## Results for crystals of space group Cmcm: product of resistivity and mean free path, density of states near the Fermi level and lattice parameter c

We calculated the product of resistivity and mean free path, density of states near the Fermi level and lattice parameter c of 9 crystals of space group Cmcm with PBE, using VASP, and collect the results here.

```
crystal  resistivity × mean free path (×10⁻¹⁶ Ω m²)  DOS within 0.2 eV of the Fermi level (states/eV per atom)   c (Å)
SrPd                                         48.505                                                        0.3  4.5581
SrSi                                         35.889                                                        0.4  4.0477
SrPb                                         34.123                                                        0.5  4.7026
CaSn                                         27.027                                                        0.5  4.3971
CaGe                                         26.688                                                        0.4  4.0442
CaSi                                         25.437                                                        0.5  3.8998
CaGa                                         17.830                                                        0.5  4.4203
NiB                                          11.236                                                        0.3  2.9831
MoB                                           7.196                                                        0.5  3.0888
```

The lattice parameter c and the product of resistivity and mean free path tend to move in the same direction here, so crystals with a larger lattice parameter c generally have a larger product of resistivity and mean free path. Compare CaGa and SrSi. The lattice parameter c is larger for CaGa (4.4203 Å against 4.0477 Å), but the product of resistivity and mean free path of CaGa is smaller (17.830 ×10⁻¹⁶ Ω m² against 35.889 ×10⁻¹⁶ Ω m²), contrary to the trend. If we split the table, the 3 crystals that contain strontium come to a mean product of resistivity and mean free path of 39.506 ×10⁻¹⁶ Ω m², compared with 19.236 ×10⁻¹⁶ Ω m² for the remaining ones.